# Calculated density of states near the Fermi level and work function for films with (101) faces

We used CP2K with LDA to calculate the density of states near the Fermi level and work function of 9 films with (101) faces. The table shows what came out.

| crystal | crystal structure | film | DOS within 0.2 eV of the Fermi level (states/eV per atom) | work function (eV) |
|---|---|---|---|---|
| CoNiSi4(101) | P4/mmm | 9.2 Å | 0.220 | 5.147 |
| ZrGeSb(101) | P4/nmm | 13.8 Å | 0.355 | 4.814 |
| Cu3SO2(101) | – | 8 Å, S at the surface | 0.522 | 5.439 |
| Cu3SeO2(101) | – | 8 Å, Se at the surface | 0.535 | 5.035 |
| CoSn2(101) | – | 8 Å, Sn at the surface | 0.705 | 4.608 |
| Co2SiSn3(101) | – | 8 Å, Si at the surface | 0.717 | 4.767 |
| ZrH(101) | P4_2/mmc | 10.8 Å | 0.727 | 4.362 |
| TlNi2S2(101) | I4/mmm | 10.7 Å | 0.859 | 4.972 |
| TlNi2TeS(101) | – | 7 Å, Te at the surface | 1.017 | 4.495 |

Of all the crystals in the table, Cu3SO2(101) has the largest work function (5.439 eV) and ZrH(101) the smallest (4.362 eV). In general, the density of states near the Fermi level goes down as the work function goes up, although not in every case.

This does not hold for TlNi2S2(101) and CoSn2(101), though: the work function of TlNi2S2(101) is larger (4.972 eV compared with 4.608 eV), yet its density of states near the Fermi level is higher than that of CoSn2(101) (0.859 states/eV per atom compared with 0.705 states/eV per atom). The same thing happens with Cu3SeO2(101) and ZrGeSb(101). Even though Cu3SeO2(101) has the larger work function, at 5.035 eV versus 4.814 eV, its density of states near the Fermi level is higher: 0.535 states/eV per atom for Cu3SeO2(101) and 0.355 states/eV per atom for ZrGeSb(101).